**Computed ionisation energy, electron affinity, band gap and mean nearest-neighbour distance for a set of films that contain scandium**

For 7 films that contain scandium, the ionisation energy, electron affinity, band gap and mean nearest-neighbour distance listed here were obtained from calculations with PBE, carried out in CP2K.

\begin{tabular}{lrrrrrr}
\hline
crystal & crystal structure & film & ionisation energy (eV) & electron affinity (eV) & band gap (eV) & mean nearest-neighbour distance (Å) \\
\hline
Sc2AlN3(001) & Immm & 9.2 Å & 3.302 & 2.34 & 1.0 & 2.0589 \\
Sc2Al5N7(110) & – & 11 Å, Sc at the surface & 3.390 & 1.72 & 1.7 & 1.9095 \\
ScAl2GaO6(0001) & – & 9 Å, Sc at the surface & 3.780 & 1.08 & 2.7 & 1.8928 \\
ScAlN2(11-20) & R3m & 6.6 Å & 4.249 & 2.25 & 2.0 & 1.9043 \\
ScInN2(11-20) & R-3m & 6.6 Å & 4.392 & 4.02 & 0.4 & 2.1329 \\
ScCuS2(11-20) & P3m1 & 9.3 Å & 4.896 & 3.81 & 1.1 & 2.3315 \\
Sc2O3(0001) & R-3c & 9.4 Å & 8.060 & 3.93 & 4.1 & 2.0348 \\
\hline
\end{tabular}

Crystals with a larger band gap tend, on the whole, to have a smaller mean nearest-neighbour distance. Compare Sc2O3(0001) and ScAlN2(11-20): the band gap is larger for Sc2O3(0001) (4.1 eV against 2.0 eV), whereas the mean nearest-neighbour distance of Sc2O3(0001) is larger (2.0348 Å against 1.9043 Å). This does not follow the tendency.